## Distance to the site's neighbours and change in volume per atom of point defects in crystals that contain silicon

This table lists the distance to the site's neighbours and change in volume per atom of 9 point defects in crystals that contain silicon, which I calculated with MACE-MPA-0 in MACE 0.3.16.

```
crystal     crystal structure                                                              defect  mean distance to neighbours (Å)  change in volume (%)
NiSi                     Pnma                                                            6.25% Fe                            2.471                 -0.22
NiSi2                    R-3m                     12.5% Sb, −2% biaxial strain in the (111) plane                            2.669                  6.22
SnSiO4                P-42_1m                                          Ti-doped, cell of 24 atoms                            1.976                 -2.18
SiGe                     P3m1                                           C-doped, cell of 54 atoms                            2.062                 -2.10
SiSn                     Imm2                                          Mg-doped, cell of 30 atoms                            2.719                  1.70
SiGe2Sn                  P3m1  Nb-doped, +2% biaxial strain in the (0001) plane, cell of 36 atoms                            2.545                  0.15
Ni2PtIrSi4                 Pm                                                            12.5% As                            2.590                  1.90
SmMn2Si2               I4/mmm                       10% Mo, −3% biaxial strain in the (001) plane                            2.459                  1.26
W2MoSi5Ge                  Cm                                          Pb-doped, cell of 36 atoms                            2.753                  1.63
```

The change in volume per atom ranges from -2.18 % for Ti-doped SnSiO4 up to 6.22 % for NiSi2 with 12.5% Sb. I see a tendency for crystals with a larger change in volume per atom to have a larger distance to the site's neighbours too, with some exceptions.

Against this tendency, the distance to the site's neighbours of NiSi2 with 12.5% Sb (2.669 Å) is smaller than that of Pb-doped W2MoSi5Ge (2.753 Å), although NiSi2 with 12.5% Sb has a larger change in volume per atom (6.22 % against 1.63 %). The mean change in volume per atom comes to 2.63 % over the 3 crystals that contain nickel, and to 0.08 % over all others.